The table below lists the mean nearest-neighbour distance, band gap and surface energy of 11 films that contain yttrium, calculated with LDA in the unnamed plane-wave code.

| crystal | crystal structure | film | mean nearest-neighbour distance (Å) | band gap (eV) | surface energy (J/m²) |
|---|---|---|---|---|---|
| YB6(111) | Pm-3m | 11.7 Å | 1.7820 | 0.00 | 1.70 |
| YTaC2(10-10) | R-3m | 5.6 Å | 2.0893 | 0.00 | 3.41 |
| La2YScO6(010) | Cm | 7.5 Å | 2.1006 | 3.06 | 1.05 |
| Y2ScInN4(11-20) | R-3m | 8.3 Å | 2.1992 | 0.61 | 2.43 |
| YSc2In2N5(010) | Imm2 | 9.2 Å | 2.2319 | 0.94 | 1.13 |
| LaYO3(001) | C2/m | 11.4 Å | 2.2459 | 3.53 | 0.93 |
| YBiTeO2(100) | I4mm | 3.9 Å | 2.2879 | 1.59 | 0.79 |
| YIr2Si2(100) | I4/mmm | 6.0 Å | 2.4673 | 0.00 | 2.44 |
| YP(001) | rock salt | 14.0 Å | 2.7487 | 0.00 | 0.93 |
| NaYAsBr(11-20) | R3m | 16.5 Å | 2.7791 | 1.46 | 0.80 |
| Y4Te4SeS(100) | Imm2 | 4.4 Å | 2.8181 | 0.00 | 0.67 |

Of all crystals in the table, YTaC2(10-10) has the highest surface energy (3.41 J/m²), and Y4Te4SeS(100) has the lowest surface energy (0.67 J/m²). On the whole, the mean nearest-neighbour distance falls as the surface energy rises: where the surface energy is higher, the mean nearest-neighbour distance is mostly smaller.

Not every pair fits. Take YIr2Si2(100) (surface energy 2.44 J/m², mean nearest-neighbour distance 2.4673 Å) and La2YScO6(010) (surface energy 1.05 J/m², mean nearest-neighbour distance 2.1006 Å): YIr2Si2(100) has the higher surface energy, yet its mean nearest-neighbour distance is larger. YP(001) is another exception. Its surface energy of 0.93 J/m² is higher than the value of 0.79 J/m² for YBiTeO2(100), yet its mean nearest-neighbour distance, 2.7487 Å, is larger than that of YBiTeO2(100) (2.2879 Å). A close surface energy does not mean a close mean nearest-neighbour distance. For YBiTeO2(100), the surface energy is 0.79 J/m² and the mean nearest-neighbour distance 2.2879 Å, for NaYAsBr(11-20) the surface energy is 0.80 J/m² and the mean nearest-neighbour distance 2.7791 Å.